Results for crystals of space group Fm-3m that contain fluorine: band gap and maximum atomic spin moment

Here are 7 crystals of space group Fm-3m that contain fluorine with their band gap and maximum atomic spin moment, calculated with r2SCAN using the unnamed code. As for the mean atomic mass, that is taken from the formula rather than calculated.

\begin{tabular}{lrrr}
\hline
crystal & mean atomic mass (u) & band gap (eV) & max. spin moment of an atom (μB) \\
\hline
ZrNiF6 & 32.99 & 3.389 & 1.75 \\
Cs2CdMoF6 & 58.82 & 0.185 & 1.77 \\
CeTl3F6 & 86.72 & 0.000 & 0.83 \\
BaMnF6 & 38.28 & 3.612 & 2.57 \\
MgMnF6 & 24.15 & 3.032 & 2.54 \\
Rb3CeF6 & 51.05 & 0.697 & 0.93 \\
HfVF6 & 42.93 & 2.392 & 2.42 \\
\hline
\end{tabular}

Broadly speaking, a crystal with a larger band gap also has a larger maximum atomic spin moment, but the pattern is not strict. ZrNiF6 doesn't follow this. Its band gap is larger than that of HfVF6 (3.389 eV against 2.392 eV), yet its maximum atomic spin moment, 1.75 μB, is smaller than the 2.42 μB of HfVF6. BaMnF6 has the largest maximum atomic spin moment in the table, at 2.57 μB, and CeTl3F6 the smallest, at 0.83 μB.